# Results for crystals of three elements: formation energy and maximum atomic spin moment

The following table holds the formation energy and maximum atomic spin moment of 9 crystals of three elements. All values come from calculations with PBEsol in Quantum ESPRESSO 7.5.

```
crystal  structure  formation energy (eV/atom)  max. spin moment of an atom (μB)
Rb4MoS4      P-43m                     -0.8668                               1.0
Fe2NiRu       R-3m                      0.1318                               2.2
ZnCr2O4   I4_1/amd                     -1.9101                               2.3
AlCoPt2        R3m                     -0.2831                               1.3
RbFe2O6      Fd-3m                     -1.1224                               2.0
FePdB2        Amm2                     -0.1595                               1.4
TiV3O8        P2/m                     -2.6110                               0.9
LiCrS2        C2/m                     -1.0432                               2.5
Mn2AlW     Heusler                     -0.2349                               0.6
```

Comparing the formation energy with the maximum atomic spin moment, we see no consistent pattern. LiCrS2 gives the largest maximum atomic spin moment, 2.5 μB. At the other end, Mn2AlW gives 0.6 μB.